# Calculated work function, surface energy, density of states near the Fermi level and mean nearest-neighbour distance for films with (0001) faces that contain silver

Below are 7 films with (0001) faces that contain silver with their work function, surface energy, density of states near the Fermi level and mean nearest-neighbour distance. All values were calculated in VASP 6.6.1 at the PBEsol level.

| crystal | crystal structure | film | work function (eV) | surface energy (J/m²) | DOS within 0.2 eV of the Fermi level (states/eV per atom) | mean nearest-neighbour distance (Å) |
|---|---|---|---|---|---|---|
| Li2AgP(0001) | P6_3/mmc | 7.6 Å | 2.0 | 0.488 | 0.08 | 2.50 |
| CdAg3(0001) | P6_3/mmc | 7.1 Å | 4.5 | 0.910 | 0.33 | 2.90 |
| Li3Ag(0001) | P6_3/mmc | 7.0 Å | 3.5 | 0.719 | 0.54 | 2.74 |
| AgAu2(0001) | CdI2 type | 14.1 Å | 5.1 | 0.877 | 0.28 | 2.86 |
| Ag(0001) | P6_3/mmc | 7.0 Å | 4.7 | 1.037 | 0.30 | 2.85 |
| Ti3Ag(0001) | P6_3/mmc | 4.8 Å | 4.3 | 1.860 | 1.84 | 2.74 |
| Mg3Ag(0001) | P6_3/mmc | 4.9 Å | 3.8 | 0.790 | 0.57 | 2.89 |

In crystals whose work function is larger, the surface energy is mostly higher. Compare AgAu2(0001) with Ti3Ag(0001): AgAu2(0001) has the larger work function (5.1 eV against 4.3 eV) but the lower surface energy (0.877 J/m² against 1.860 J/m²). AgAu2(0001) has the largest work function, at 5.1 eV. Li2AgP(0001) has the smallest, at 2.0 eV.